### Distance to the site's neighbours and change in volume per atom across point defects in crystals that contain titanium

Each row is one of 9 point defects in crystals that contain titanium. The columns give distance to the site's neighbours and change in volume per atom. Every value was calculated with PET-MAD-S 1.6, using UPET 0.3.1.

| crystal | crystal structure | defect | mean distance to neighbours (Å) | change in volume (%) |
|---|---|---|---|---|
| Ti3Rh5 | Pbam | 10% Pd | 2.7919 | 0.4 |
| Ti5Si3 | P6_3/mcm | Al-doped, cell of 48 atoms | 2.7481 | 0.5 |
| TiMoN | I-4m2 | 25% C, +0.8% biaxial strain in the (001) plane | 2.1072 | 1.5 |
| TiSiO4 | Cmmm | 12.5% F | 2.0677 | 1.9 |
| Ti5Al2C3 | R-3m | 6.67% Nb | 2.2278 | 0.5 |
| TiTaSi4 | P2/c | 25% Zr | 2.7386 | 2.4 |
| TiMoN2 | P-6m2 | 25% C, +0.8% biaxial strain in the (0001) plane | 2.1716 | 0.6 |
| TiAl | P4/mmm | 12.5% B | 2.7470 | -4.3 |
| SrTiO3 | cubic perovskite | Zr-doped, cell of 40 atoms | 2.0415 | 2.5 |

The trend is negative. A larger change in volume per atom usually comes with a smaller distance to the site's neighbours. Not every pair fits. For TiTaSi4 with 25% Zr, the change in volume per atom is 2.4 %, larger than the 1.5 % of TiMoN with 25% C. Its distance to the site's neighbours of 2.7386 Å is larger than the 2.1072 Å of TiMoN with 25% C. The change in volume per atom spans from -4.3 % for TiAl with 12.5% B to 2.5 % for Zr-doped SrTiO3.